**Results for films with (110) faces that contain arsenic: band gap, surface energy and electron affinity**

Below are calculated values of band gap, surface energy and electron affinity for 10 films with (110) faces that contain arsenic. All calculations used PBE in VASP.

```json
[
  {"crystal": "RuOsAs4(110)", "crystal structure": "P2/m", "film": "5.3 Å", "band gap (eV)": 0.2, "surface energy (J/m²)": 0.73, "electron affinity (eV)": 4.3},
  {"crystal": "BAs(110)", "crystal structure": "zinc blende", "film": "15.3 Å", "band gap (eV)": 0.3, "surface energy (J/m²)": 1.46, "electron affinity (eV)": 4.8},
  {"crystal": "ZnGeAs2(110)", "crystal structure": "I-42d", "film": "10.2 Å", "band gap (eV)": 0.4, "surface energy (J/m²)": 0.57, "electron affinity (eV)": 4.5},
  {"crystal": "AlAs(110)", "crystal structure": "zinc blende", "film": "18.2 Å", "band gap (eV)": 1.0, "surface energy (J/m²)": 0.72, "electron affinity (eV)": 4.3},
  {"crystal": "Li3As(110)", "crystal structure": "Fm-3m", "film": "19.5 Å", "band gap (eV)": 1.2, "surface energy (J/m²)": 0.65, "electron affinity (eV)": 2.7},
  {"crystal": "MgSnAs2(110)", "crystal structure": "I-42d", "film": "4.3 Å", "band gap (eV)": 1.3, "surface energy (J/m²)": 0.46, "electron affinity (eV)": 4.2},
  {"crystal": "In2AsP(110)", "crystal structure": "I-42d", "film": "4.3 Å", "band gap (eV)": 1.7, "surface energy (J/m²)": 0.40, "electron affinity (eV)": 3.6},
  {"crystal": "Ga2AsP(110)", "crystal structure": "Pmc2_1", "film": "3.4 Å", "band gap (eV)": 2.0, "surface energy (J/m²)": 0.43, "electron affinity (eV)": 3.4},
  {"crystal": "ScAsO4(110)", "crystal structure": "I4_1/amd", "film": "7.2 Å", "band gap (eV)": 3.1, "surface energy (J/m²)": 0.69, "electron affinity (eV)": 4.7},
  {"crystal": "Mg2As2O7(110)", "crystal structure": "C2/m", "film": "10.3 Å", "band gap (eV)": 3.1, "surface energy (J/m²)": 0.42, "electron affinity (eV)": 4.5}
]
```

Most crystals with a higher surface energy show a smaller band gap. The tendency does not hold for ScAsO4(110) and MgSnAs2(110). Although ScAsO4(110) has the higher surface energy, 0.69 J/m² against 0.46 J/m², its band gap of 3.1 eV is larger than the 1.3 eV of MgSnAs2(110).